The following table collects minimum direct gap, birefringence and refractive index for 10 crystals of three elements. These are calculated values, obtained with AK13 using VASP 6.6.1. Before these calculations, the structures had been relaxed with another method, r2SCAN. The column with the mean atomic mass is not calculated. Its values follow from the formula of each crystal.

```json
[
  {"crystal": "NbRuAs (half-Heusler)", "minimum direct gap (eV)": 1.8, "birefringence, extraordinary less ordinary index": 0.0000, "mean atomic mass (u)": 89.63, "long-wavelength refractive index": 4.6},
  {"crystal": "CaAl2C2 (P-3m1)", "minimum direct gap (eV)": 2.5, "birefringence, extraordinary less ordinary index": 0.1135, "mean atomic mass (u)": 23.61, "long-wavelength refractive index": 2.8},
  {"crystal": "TiIrSb (half-Heusler)", "minimum direct gap (eV)": 1.9, "birefringence, extraordinary less ordinary index": 0.0000, "mean atomic mass (u)": 120.62, "long-wavelength refractive index": 4.1},
  {"crystal": "CdSiO3 (R-3)", "minimum direct gap (eV)": 3.7, "birefringence, extraordinary less ordinary index": 0.1018, "mean atomic mass (u)": 37.70, "long-wavelength refractive index": 1.9},
  {"crystal": "CdCN2 (R-3m)", "minimum direct gap (eV)": 4.1, "birefringence, extraordinary less ordinary index": 0.6730, "mean atomic mass (u)": 38.11, "long-wavelength refractive index": 2.0},
  {"crystal": "NbRuP (half-Heusler)", "minimum direct gap (eV)": 1.7, "birefringence, extraordinary less ordinary index": 0.0000, "mean atomic mass (u)": 74.98, "long-wavelength refractive index": 4.5},
  {"crystal": "NbRuBi (half-Heusler)", "minimum direct gap (eV)": 1.6, "birefringence, extraordinary less ordinary index": 0.0000, "mean atomic mass (u)": 134.32, "long-wavelength refractive index": 4.9},
  {"crystal": "ZrIrSb (half-Heusler)", "minimum direct gap (eV)": 2.0, "birefringence, extraordinary less ordinary index": 0.0000, "mean atomic mass (u)": 135.07, "long-wavelength refractive index": 3.9},
  {"crystal": "HfCdO3 (R-3)", "minimum direct gap (eV)": 4.5, "birefringence, extraordinary less ordinary index": -0.0927, "mean atomic mass (u)": 67.78, "long-wavelength refractive index": 2.0},
  {"crystal": "Ca2MgO3 (P-3m1)", "minimum direct gap (eV)": 5.8, "birefringence, extraordinary less ordinary index": -0.0006, "mean atomic mass (u)": 25.41, "long-wavelength refractive index": 1.8}
]
```

Among the crystals in the table, NbRuBi has the highest refractive index (4.9), and Ca2MgO3 has the lowest refractive index (1.8). There is a tendency in the table for the minimum direct gap to be smaller where the refractive index is higher. An exception is HfCdO3. Its refractive index (2.0) is higher than that of CdSiO3 (1.9), while its minimum direct gap (4.5 eV) is larger than that of CdSiO3 (3.7 eV). If we take the 3 crystals that contain niobium, their mean refractive index is 4.7. For the remaining crystals it is 2.6.